How films with (010) faces compare in work function and density of states near the Fermi level

The work function and density of states near the Fermi level shown for these 12 films with (010) faces are calculated values, obtained with LDA in GPAW. All geometries had first been relaxed with r2SCAN, a different method from the one used here.

```
crystal         crystal structure    film  work function (eV)  DOS within 0.2 eV of the Fermi level (states/eV per atom)
CrB4(010)                    Pnnm   8.2 Å                6.13                                                      0.338
NiSi(010)                    Pmmn  16.4 Å                5.10                                                      0.303
VW3(010)                     Cmmm  11.1 Å                5.05                                                      0.789
PdPtSi2(010)               P2_1/m   7.1 Å                5.04                                                      0.361
NiGe(010)                    Pnma   3.5 Å                5.02                                                      0.771
Si6GeC(010)                    Cm   7.3 Å                4.98                                                      0.218
TiCoSi4(010)                 Amm2   3.5 Å                4.78                                                      0.758
YNiC2(010)                   Amm2   9.0 Å                4.51                                                      0.418
VWSi4(010)                   Cmmm  11.7 Å                4.49                                                      0.589
TiTaAl3Co(010)               Amm2   7.3 Å                4.34                                                      0.726
YWO4(010)                    Cmmm  10.3 Å                4.27                                                      0.504
CaGaPt(010)                  Pnma   8.8 Å                3.79                                                      0.562
```

At the top stands VW3(010), whose density of states near the Fermi level of 0.789 states/eV per atom is the highest in the table. At the other end lies Si6GeC(010), at 0.218 states/eV per atom. There is no obvious trend linking work function to density of states near the Fermi level among these crystals. Compare NiSi(010) and NiGe(010): nearly equal in work function (5.10 eV and 5.02 eV), they differ clearly in density of states near the Fermi level (0.303 states/eV per atom and 0.771 states/eV per atom).